### Comparing volume per atom and c-axis phonon-limited resistivity at 300 K across crystals of space group P-6m2

The table gives calculated volume per atom and c-axis phonon-limited resistivity at 300 K for 18 crystals of space group P-6m2. The calculations were done in the unnamed plane-wave code at the r2SCAN level. The mean atomic mass column is simply worked out from each formula.

```
crystal   volume per atom (Å³)  c-axis phonon-limited resistivity at 300 K (μΩ cm)  mean atomic mass (u)
InCu6Sn                 13.938                                                 6.1                  76.9
ZrTiN2                  10.786                                                12.2                  41.8
Cu2SnSb                 18.992                                                12.8                  91.9
HfAlC2                  13.297                                                15.6                  57.4
TaW2CN2                 10.432                                                16.8                  98.1
Ru3Mo                   14.023                                                22.9                  99.8
TaNi6Si4                11.704                                                26.5                  58.7
ZrNi6Si4                12.028                                                30.9                  50.5
TiNi6Si4                11.726                                                37.7                  46.6
ZrNb5N6                 10.855                                                39.6                  53.3
NbAlWC                  13.825                                                54.1                  78.9
ZrTaAlC                 15.623                                                55.3                  77.8
TiAl2Ag                 16.288                                                62.3                  52.4
LaAlGa                  24.704                                                66.3                  78.5
TaNbCN                  11.152                                                81.7                  75.0
HfAlWC                  14.605                                               121.4                 100.3
Zr2W3N5                 10.962                                               157.1                  80.4
Nb4VC2N3                10.681                                               474.6                  48.9
```

The highest c-axis phonon-limited resistivity at 300 K we found belongs to Nb4VC2N3, at 474.6 μΩ cm. The lowest belongs to InCu6Sn, at 6.1 μΩ cm. Comparing the c-axis phonon-limited resistivity at 300 K with the mean atomic mass does not show a clear pattern for these crystals. On average, the c-axis phonon-limited resistivity at 300 K is 162.5 μΩ cm for the 4 crystals that contain niobium and 46.0 μΩ cm for the rest.